The table lists the band gap, density and lattice parameter a of 9 crystals of space group R3 that contain oxygen, calculated with r2SCAN+rVV10 in the unnamed plane-wave code. The formula, not the calculation, gives the mean atomic mass.

| crystal | band gap (eV) | density (g/cm³) | mean atomic mass (u) | a (Å) |
|---|---|---|---|---|
| HfTiZn2O6 | 3.5 | 7.0 | 45.3 | 5.17 |
| PdIClO8 | 0.0 | 4.2 | 36.1 | 5.03 |
| NiIClO8 | 2.0 | 3.9 | 31.7 | 4.93 |
| Ni3SO6 | 1.6 | 5.6 | 30.4 | 4.89 |
| ScIn3O6 | 2.8 | 6.5 | 48.5 | 5.45 |
| NaTaNbCuO6 | 1.0 | 6.7 | 45.6 | 5.31 |
| Mg2Zn3CdO6 | 1.7 | 5.1 | 37.8 | 5.73 |
| YIn3O6 | 2.6 | 6.7 | 52.9 | 5.56 |
| PtIClO8 | 0.5 | 5.1 | 44.1 | 4.99 |

Mg2Zn3CdO6 has the largest lattice parameter a in the table (5.73 Å), Ni3SO6 the smallest lattice parameter a (4.89 Å). Crystals with a higher mean atomic mass mostly have a larger lattice parameter a. Against this, NaTaNbCuO6 has a higher mean atomic mass than Mg2Zn3CdO6 (45.6 u against 37.8 u) but a smaller lattice parameter a (5.31 Å against 5.73 Å). Down the group, the lattice parameter a changes without a steady direction: NiIClO8 4.93 Å, PdIClO8 5.03 Å, PtIClO8 4.99 Å. The 3 crystals that contain chlorine have a mean lattice parameter a of 4.98 Å, the others one of 5.35 Å.